For 8 crystals that contain phosphorus, the band gap and effective electron mass were calculated with PBE+D3(BJ) using PySCF, and the values are given below. The crystal structures had been relaxed with PBEsol before these calculations were made. It should be kept in mind that the mean atomic mass is given by the formula alone.

| crystal | structure | band gap (eV) | electron mass (mₑ) | mean atomic mass (u) |
|---|---|---|---|---|
| In4AsP3 | Cm | 0.34 | 0.030 | 78.4 |
| InP | zinc blende | 0.62 | 0.049 | 72.9 |
| InP | wurtzite | 0.71 | 0.058 | 72.9 |
| Al4SbAs2P | R3m | 0.49 | 0.347 | 51.3 |
| GaP | wurtzite | 1.39 | 0.181 | 50.3 |
| Al2AsP | R3m | 1.42 | 0.315 | 40.0 |
| AlP | wurtzite | 2.07 | 0.316 | 29.0 |
| BP | wurtzite | 1.11 | 0.340 | 20.9 |

The smallest effective electron mass was calculated for In4AsP3 and the largest for Al4SbAs2P, with values of 0.030 mₑ and 0.347 mₑ respectively. Crystals with a higher mean atomic mass tend to have a smaller effective electron mass. An exception is found in Al4SbAs2P and Al2AsP: the mean atomic mass of Al4SbAs2P is higher (51.3 u against 40.0 u), yet its effective electron mass is larger (0.347 mₑ against 0.315 mₑ). A steady fall of the effective electron mass is found down the group in the series BP 0.340 mₑ, AlP 0.316 mₑ, GaP 0.181 mₑ, InP (wurtzite) 0.058 mₑ.